# Computed density and Debye temperature of crystals that contain boron

Below are the density and Debye temperature of 14 crystals that contain boron. Every value was computed with PBEsol using VASP.

| crystal | structure | density (g/cm³) | elastic Debye temperature (K) |
|---|---|---|---|
| BPC2 | Pmm2 | 3.319 | 1434 |
| B3SbAsP | Imm2 | 5.060 | 647 |
| LaAg3B2 | P6/mmm | 8.656 | 340 |
| Be2B | antifluorite | 2.024 | 1238 |
| B3Sb2As | Imm2 | 5.915 | 521 |
| Al2BAsP2 | Imm2 | 3.091 | 549 |
| B3AsO6 | C2 | 3.088 | 502 |
| NaLiB2C2 | P-6m2 | 2.467 | 1137 |
| B2Te5 | I4/m | 6.154 | 225 |
| AlB2P3 | I-4m2 | 2.757 | 785 |
| Ga3B3As5N | P31m | 5.484 | 488 |
| YZrB4 | Pmmm | 5.670 | 877 |
| GaBSbN | Pmn2_1 | 6.127 | 470 |
| Al2GaBAs4 | Pmm2 | 4.426 | 397 |

The Debye temperature is highest for BPC2 and lowest for B2Te5, at 1434 K and 225 K respectively. Crystals with a higher Debye temperature mostly show a lower density, with some exceptions. This does not hold for YZrB4 and B3AsO6. The Debye temperature of YZrB4 is higher (877 K against 502 K), but its density of 5.670 g/cm³ is higher than the 3.088 g/cm³ of B3AsO6. B3Sb2As and Al2GaBAs4 go against the tendency as well. With 521 K, B3Sb2As has the higher Debye temperature (the figure for Al2GaBAs4 is 397 K), but at 5.915 g/cm³ its density is higher than that of Al2GaBAs4, 4.426 g/cm³.